Effective hole mass and band gap of crystals that contain tellurium

The values of effective hole mass and band gap shown here for 10 crystals that contain tellurium were obtained from calculations with LDA, run in VASP 6.6.1. The crystal structures used here had been relaxed beforehand with r2SCAN. The mean atomic mass is not a result of the calculations, but follows directly from the chemical formula.

| crystal | hole mass (mₑ) | band gap (eV) | mean atomic mass (u) |
|---|---|---|---|
| Na2TeO3 (P-3) | 3.298 | 3.2 | 36.93 |
| KNa3Te2O6 (P-3) | 1.663 | 3.5 | 38.27 |
| NaLiY2Te4 (Cm) | 0.286 | 0.7 | 89.77 |
| Cd12TeSeS10 (P1) | 0.256 | 0.5 | 78.17 |
| Zn5TeSe3S (Imm2) | 0.221 | 0.9 | 72.35 |
| Zn8Te7Se (Pmm2) | 0.178 | 0.8 | 93.45 |
| BeCd4Te3Se2 (Cm) | 0.161 | 0.4 | 99.94 |
| Zn2AlAuTe4 (I-42m) | 0.151 | 0.6 | 108.14 |
| ZnCd2Te3 (Pm) | 0.138 | 0.5 | 112.17 |
| Cd5Te4Se (I-4m2) | 0.095 | 0.3 | 115.14 |

Crystals with a larger effective hole mass tend to have a lower mean atomic mass, though not in every case. The comparison of NaLiY2Te4 with Zn5TeSe3S runs against the tendency: the effective hole mass of NaLiY2Te4 is larger (0.286 mₑ against 0.221 mₑ), whereas its mean atomic mass is higher (89.77 u against 72.35 u). The largest effective hole mass in the table belongs to Na2TeO3 (3.298 mₑ), the smallest to Cd5Te4Se (0.095 mₑ). Averaged over the 3 crystals that contain sodium, the effective hole mass is 1.749 mₑ, while the remaining crystals average 0.171 mₑ.

Not every crystal in this set has necessarily been made, and some exist only on paper. Calculations of this kind cannot settle whether they can be.